The table below contains 14 crystals of space group P-3m1, together with their density of states near the Fermi level, mean nearest-neighbour distance and density as calculated in VASP with rev-vdW-DF2. The mean atomic masses are obtained from the formulas, not from the calculations.

```
crystal	DOS within 0.2 eV of the Fermi level (states/eV per atom)	mean nearest-neighbour distance (Å)	mean atomic mass (u)	density (g/cm³)
In2Se3	0.267	2.7317	93	5.9
HfVSe2S2	0.327	2.5216	75	5.9
PdReTe4	0.900	2.7015	134	8.8
Ga2Ge2Te5	0.383	2.8410	103	6.3
HfPtSe4	0.105	2.6017	115	8.2
Hf2VSe6	0.299	2.6206	98	7.0
TiTaTe4	0.620	2.7839	123	7.7
TaSnSe4	0.376	2.6686	103	7.1
Cr2Ge2O5	0.525	2.0565	37	5.2
Ge2Bi2O5	0.084	2.3424	71	7.7
Hf2TiSe6	0.157	2.6374	98	6.8
Pt2SnTe6	0.474	2.8237	142	8.7
HfMo2Se6	0.391	2.5941	94	7.3
TiPdTe4	0.523	2.7413	111	7.0
```

Among these crystals, the mean nearest-neighbour distance of Ga2Ge2Te5 is the largest, at 2.8410 Å. That of Cr2Ge2O5 is the smallest, at 2.0565 Å. Crystals with a higher mean atomic mass tend to have a larger mean nearest-neighbour distance as well. The tendency does not hold for every pair. For HfPtSe4, the mean atomic mass is higher than for In2Se3 (115 u and 93 u), but the mean nearest-neighbour distance is smaller (2.6017 Å and 2.7317 Å).